Calculations with r2SCAN, carried out in the unnamed code, gave the band gap and effective hole mass of 9 crystals of space group Imm2 shown in the table. Structural relaxation had been carried out beforehand with PBE, and those structures were used without change. The values of mean atomic mass were taken from the formulas and were not part of the computed results.

| crystal | mean atomic mass (u) | band gap (eV) | hole mass (mₑ) |
|---|---|---|---|
| Cd2HgTe2Se | 126.6 | 0.36 | 0.1 |
| Al2Ga3SbAs4 | 68.5 | 0.80 | 0.1 |
| Zn3CdHgSe5 | 90.4 | 0.84 | 0.2 |
| CdHgPb3Se5 | 132.9 | 0.99 | 1.7 |
| Ga3As2P | 65.0 | 1.06 | 0.1 |
| ZnCd4Te5 | 115.3 | 1.13 | 0.2 |
| Zr3Sn3N8 | 53.0 | 1.29 | 0.7 |
| Hf3Si3N8 | 52.3 | 1.68 | 0.7 |
| Al3As2P | 43.6 | 1.81 | 0.3 |

The band gap ranged from 0.36 eV for Cd2HgTe2Se to 1.81 eV for Al3As2P. Crystals with a higher mean atomic mass generally had a smaller band gap, although the trend was not strict. Compared with Al2Ga3SbAs4, CdHgPb3Se5 had a higher mean atomic mass (132.9 u against 68.5 u) but a larger band gap (0.99 eV against 0.80 eV), contrary to the trend. The mean band gap was 0.73 eV among the 3 crystals that contain selenium and 1.29 eV among those that did not.